## Net spin moment per atom, lattice parameter a and density of crystals of the Cu3Au type

We used VASP with AM05 to calculate the net spin moment per atom, lattice parameter a and density of 8 crystals of the Cu3Au type. The table shows what came out.

| crystal | net moment per atom (μB) | a (Å) | density (g/cm³) |
|---|---|---|---|
| FeNi3 | 1.16 | 3.483 | 9.1 |
| MnNi3 | 1.13 | 3.500 | 8.9 |
| TiCo3 | 0.57 | 3.541 | 8.4 |
| Mn3Ge | 1.25 | 3.590 | 8.5 |
| Ni3Pt | 0.58 | 3.593 | 13.3 |
| Co3Pt | 1.39 | 3.598 | 13.3 |
| V3Zn | 0.09 | 3.735 | 7.0 |
| YNi3 | 0.13 | 3.793 | 8.1 |

Looking at the net spin moment per atom, the two ends are Co3Pt (1.39 μB) and V3Zn (0.09 μB). Most of the time, the crystals whose density is higher are also the ones whose net spin moment per atom is larger. One case that goes against this is Ni3Pt compared with Mn3Ge. With a density of 13.3 g/cm³ against 8.5 g/cm³, Ni3Pt has the higher density, but its net spin moment per atom of 0.58 μB is smaller than the 1.25 μB of Mn3Ge. TiCo3 and Mn3Ge have nearly the same density (8.4 g/cm³ and 8.5 g/cm³), but their net spin moments per atom are clearly different (0.57 μB and 1.25 μB).